This update covers 11 crystals that contain platinum, with the formation energy and Debye temperature of each calculated with SevenNet-l3i5 in SevenNet.

```
crystal	formation energy (eV/atom)	elastic Debye temperature (K)
Au3Pt (Cu3Au type)	0.0405	161.72
ThLaPt4Si4 (Cmmm)	-1.0480	234.98
MnPtSb (half-Heusler)	-0.3953	178.72
Cu2PdPt (C2/m)	-0.1175	292.97
PdPtTe4 (P2_1/c)	-0.3142	146.14
AlCuPt2 (I-4m2)	-0.5985	202.28
PtSn3Se2S6 (C2)	-0.3509	212.51
Ni4Pt2Si3 (Amm2)	-0.6041	279.21
Nb3AlPtW3 (R3)	-0.2238	297.23
Al2Pt9Ge (P-3m1)	-0.5617	257.87
NiPd3Pt2Si3 (Amm2)	-0.7059	255.92
```

Put side by side, the Debye temperature and formation energy values show no clear pattern.

These calculations don't settle whether each crystal can be made. A few of them exist only on paper so far.